Table of shear modulus, density, Poisson's ratio and Debye temperature for crystals that contain lead

The table lists the shear modulus, density, Poisson's ratio and Debye temperature of 11 crystals that contain lead, calculated with MACE-MPA-0 in MACE.

| crystal | shear modulus (GPa) | density (g/cm³) | Poisson's ratio | elastic Debye temperature (K) |
|---|---|---|---|---|
| ZnPbCl6 (R-3) | 12 | 3.8 | 0.24 | 194 |
| Mg4PbBi2P2 (P4/mmm) | 13 | 5.0 | 0.36 | 177 |
| MgPbSeS (Pmm2) | 17 | 5.3 | 0.30 | 198 |
| Sr2SnPbO6 (Fm-3m) | 39 | 6.7 | 0.36 | 329 |
| Nb3SnPb2O9 (P4/mmm) | 48 | 7.6 | 0.38 | 350 |
| BaSrPb2O6 (P4/mmm) | 52 | 7.6 | 0.29 | 346 |
| HfNbPb2O6 (Fm-3m) | 54 | 9.2 | 0.35 | 334 |
| Nb6SnPb (Pm-3) | 65 | 9.6 | 0.29 | 323 |
| BaSn2PbO6 (Pmm2) | 73 | 7.7 | 0.24 | 416 |
| GePbO4 (Cmmm) | 75 | 7.8 | 0.30 | 448 |
| NbAlPb2O6 (P4/mmm) | 91 | 8.2 | 0.27 | 473 |

The tendency is clear but not strict: a higher shear modulus usually means a higher density. An exception: BaSn2PbO6, with shear modulus 73 GPa, has a density of 7.7 g/cm³, while HfNbPb2O6, with shear modulus 54 GPa, has 9.2 g/cm³. So BaSn2PbO6 has the higher shear modulus, but its density is lower. GePbO4 and Nb6SnPb also break the trend. GePbO4 has the higher shear modulus, 75 GPa against 65 GPa, yet its density is lower than that of Nb6SnPb, 7.8 g/cm³ against 9.6 g/cm³. Averaged over the 4 crystals that contain niobium, the density is 8.6 g/cm³. For the remaining crystals it is 6.3 g/cm³.